# Computed minimum direct gaps, crystals of four elements

This table holds the minimum direct gaps of 9 crystals of four elements, calculated with r2SCANh in VASP. Structure relaxation was done earlier, with PBE. The mean atomic mass column comes straight from the formula, not from the calculations.

| crystal | minimum direct gap (eV) | mean atomic mass (u) |
|---|---|---|
| ZrAl2PbO6 (R32) | 3.956 | 44.84 |
| Sr2ZrHfO6 (P4/m) | 5.047 | 54.09 |
| BaZrAl2O6 (R32) | 4.393 | 37.85 |
| Ga2InAs2P (P3m1) | 0.702 | 72.51 |
| La2TiPbO6 (R-3) | 3.230 | 62.89 |
| MgTi2GeO6 (R3) | 2.973 | 28.87 |
| NaLaBiI (P4/mmm) | 0.493 | 124.44 |
| La2LuYO6 (Pm) | 5.425 | 63.77 |
| Li2NbCo3O8 (R-3m) | 2.870 | 29.40 |

I see no clear relation between minimum direct gap and mean atomic mass in this table.